# Calculated maximum shift of a host atom and defect formation energy of point defects in crystals that contain aluminium

The table below lists the maximum shift of a host atom and defect formation energy of 17 point defects in crystals that contain aluminium, as calculated with SevenNet-0 in SevenNet.

```
crystal,crystal structure,defect,max. shift of a host atom (Å),defect formation energy (eV)
Al7GaAs8,C2/m,"Al-on-As antisite (site 1 of 3), cell of 32 atoms",0.082,1.06
Al2Rh,P4/mmm,"Rh vacancy, cell of 23 atoms",0.064,-0.08
GaAlSb2,R3m,"Al-on-Sb antisite (next to 3 Al and 1 Ga), cell of 28 atoms",0.083,1.41
GaAlP2,R3m,"Ga-on-P antisite (next to 1 Al and 3 Ga), cell of 28 atoms",0.133,1.61
Al4BSbAs4,Imm2,"As vacancy (site 4 of 4), cell of 29 atoms",0.551,2.60
AlF3,Cmcm,"Al vacancy (site 2 of 2), cell of 23 atoms",0.306,3.44
LaYAl2O6,R32,"La-on-Y antisite, cell of 40 atoms",0.101,-0.13
CaAl8Au4Si,P4mm,"Au vacancy (site 3 of 4), cell of 27 atoms",0.190,1.96
AlCuS2,I-42d,"Cu interstitial, cell of 33 atoms",0.173,1.77
Ti4AlAsC2,P-6m2,"Al vacancy, cell of 31 atoms",0.120,2.20
Mg3Al2O6,R3m,"Mg vacancy (site 2 of 3), cell of 43 atoms",0.262,7.63
AlIn5N6,P3m1,"Al interstitial, cell of 37 atoms",1.945,2.18
AlGa3O6,Cm,"O vacancy (site 5 of 6), cell of 29 atoms",0.457,5.17
Al2InSb2As,I-4m2,"In interstitial, cell of 31 atoms",0.209,1.60
Al5Cu3,Pmm2,"Al-on-Cu antisite (site 1 of 2), cell of 32 atoms",0.194,0.89
Al2SeS,–,"Se vacancy, sheet, cell of 35 atoms",0.330,2.06
ScAl3O6,R3,"Sc vacancy, cell of 39 atoms",0.224,11.92
```

A tendency is apparent: where the maximum shift of a host atom is larger, the defect formation energy is usually higher as well. One exception is the Al interstitial in AlIn5N6, compared with the Sc vacancy in ScAl3O6. Although the maximum shift of a host atom of the Al interstitial in AlIn5N6 is larger (1.945 Å against 0.224 Å), its defect formation energy (2.18 eV) is lower than that of the Sc vacancy in ScAl3O6 (11.92 eV). The results for the In interstitial in Al2InSb2As and the Al vacancy in Ti4AlAsC2 do not follow the tendency either. The In interstitial in Al2InSb2As shows the larger maximum shift of a host atom of the two (0.209 Å compared with 0.120 Å), whereas its defect formation energy, at 1.60 eV, is lower than the value of 2.20 eV obtained for the Al vacancy in Ti4AlAsC2.

The defects are treated as neutral, and the energies are referenced to the pure elements as the source and sink of atoms.